Effective electron mass, minimum optical phonon frequency and transverse speed of sound of crystals that contain bismuth

Here we give the effective electron mass, minimum optical phonon frequency and transverse speed of sound for 9 crystals that contain bismuth. These are calculated values, obtained with PBEsol in the unnamed code.

```
crystal            electron mass (mₑ)  min. optical phonon at Γ (cm⁻¹)  transverse speed of sound (km/s)
Cs2BiSbTe4 (C2/m)                0.14                            42.51                               1.6
CuBiO2 (R-3m)                    0.39                            54.51                               1.6
InBiS3 (R3c)                     1.83                            51.06                               1.7
K2BiSbTe4 (C2/m)                 0.14                            44.80                               1.7
Bi2SeO6 (Ccce)                   0.47                            56.05                               2.3
SrBiSbO6 (P312)                  0.43                           104.84                               2.6
LaBiO4 (C2/c)                    0.37                            91.69                               2.6
ScAlBi2O6 (P-6m2)                0.29                            47.95                               2.6
Li2NbBiO6 (R-3)                  0.70                           123.95                               3.6
```

There is a general trend for the minimum optical phonon frequency and the effective electron mass to rise together, although it does not hold for every crystal. SrBiSbO6 goes against the trend when set beside InBiS3. Its minimum optical phonon frequency is higher, 104.84 cm⁻¹ against 51.06 cm⁻¹, while its effective electron mass is smaller, 0.43 mₑ against 1.83 mₑ.